This entry covers 15 crystals that contain selenium. Their band gap, volume per atom and density were calculated with WC, using SIESTA 5.4.2. The mean atomic mass is not a calculated result. It follows from the formula.

| crystal | band gap (eV) | volume per atom (Å³) | density (g/cm³) | mean atomic mass (u) |
|---|---|---|---|---|
| Sc2SeS2 (I-4m2) | 0.3 | 23.69 | 3.27 | 46.60 |
| SnSeSN2 (I-4m2) | 0.0 | 16.14 | 5.30 | 51.55 |
| K2Se (antifluorite) | 2.3 | 36.29 | 2.40 | 52.39 |
| Mg3HgSeS3 (P3m1) | 1.4 | 24.62 | 3.78 | 56.08 |
| Mg2TeSe (R3m) | 1.7 | 30.25 | 3.50 | 63.80 |
| AlAgSe2 (R-3m) | 0.9 | 22.87 | 5.31 | 73.20 |
| MgCdSe2 (P-4m2) | 1.5 | 27.51 | 4.45 | 73.66 |
| NaLiAu2Se2 (P4mm) | 0.0 | 20.16 | 7.99 | 96.97 |
| HgPSe2 (R-3m) | 0.0 | 21.56 | 7.50 | 97.38 |
| GaIn3Te2Se2 (F222) | 0.0 | 28.44 | 6.04 | 103.42 |
| GeSb2Te2Se2 (I-4m2) | 0.0 | 29.08 | 5.95 | 104.18 |
| Cd3HgSe4 (P-43m) | 0.2 | 28.61 | 6.19 | 106.71 |
| Cd3Te2Se (I4/mmm) | 0.0 | 25.94 | 7.16 | 111.90 |
| Cs2PbSe3 (C2/m) | 0.7 | 39.39 | 4.99 | 118.32 |
| Pb3Te2Se (I4/mmm) | 0.4 | 32.39 | 8.17 | 159.30 |

Crystals with a larger band gap mostly have a lower density. The tendency has exceptions. Pb3Te2Se and SnSeSN2 do not fit the tendency. The band gap is 0.4 eV for Pb3Te2Se and 0.0 eV for SnSeSN2. The density is 8.17 g/cm³ for Pb3Te2Se and 5.30 g/cm³ for SnSeSN2, so the density of Pb3Te2Se is higher.